We compute the minimum optical phonon frequency and lattice parameter a of 13 crystals of the Cu3Au type with r2SCAN, using the unnamed code, and collect the results in the table below.

```
crystal  min. optical phonon at Γ (cm⁻¹)  a (Å)
MnBe3                              474.9  3.256
Ni3Ge                              170.3  3.533
GaCu3                              156.6  3.648
TiCu3                              140.7  3.741
Fe3Pt                              117.1  3.745
VZn3                               159.3  3.780
Li3Cu                              188.0  3.925
ScPt3                              121.1  3.978
ScGa3                              126.7  4.075
MgGa3                               95.5  4.140
YGa3                                81.1  4.246
LuIn3                               88.2  4.562
YIn3                                91.4  4.616
```

The lattice parameter a and the minimum optical phonon frequency run in opposite directions: where the lattice parameter a is larger, the minimum optical phonon frequency is usually lower. Compared with GaCu3, Li3Cu has a larger lattice parameter a (3.925 Å against 3.648 Å), yet a higher minimum optical phonon frequency (188.0 cm⁻¹ against 156.6 cm⁻¹), contrary to the trend. YIn3 has the largest lattice parameter a in the table (4.616 Å), and MnBe3 has the smallest lattice parameter a (3.256 Å).